Listed below are 7 crystals that contain zirconium with their formation energy and shear modulus, as computed with PBEsol in VASP. The mean atomic mass is determined by the formula and requires no calculation.

| crystal | formation energy (eV/atom) | shear modulus (GPa) | mean atomic mass (u) |
|---|---|---|---|
| BaZrAl2O6 (P4/mmm) | -2.9962 | 132 | 37.9 |
| ZrSiTe (P4/nmm) | -0.8822 | 55 | 82.3 |
| Zr2NbB6 (R-3m) | -0.9876 | 235 | 37.8 |
| ZrNi3 (Cu3Au type) | -0.4539 | 70 | 66.8 |
| Zr2Fe (I4/mcm) | -0.1836 | 32 | 79.4 |
| ZrTa2C3 (Immm) | -0.7837 | 218 | 81.5 |
| MgZr3 (Cu3Au type) | 0.0178 | 45 | 74.5 |

Of the crystals listed, Zr2NbB6 has the highest shear modulus (235 GPa) and Zr2Fe the lowest (32 GPa). A higher shear modulus tends to accompany a lower formation energy, though not in every case. Contrary to this tendency, the formation energy of Zr2NbB6 (-0.9876 eV/atom) is higher than that of BaZrAl2O6 (-2.9962 eV/atom), even though the shear modulus of Zr2NbB6 (235 GPa) is higher than that of BaZrAl2O6 (132 GPa).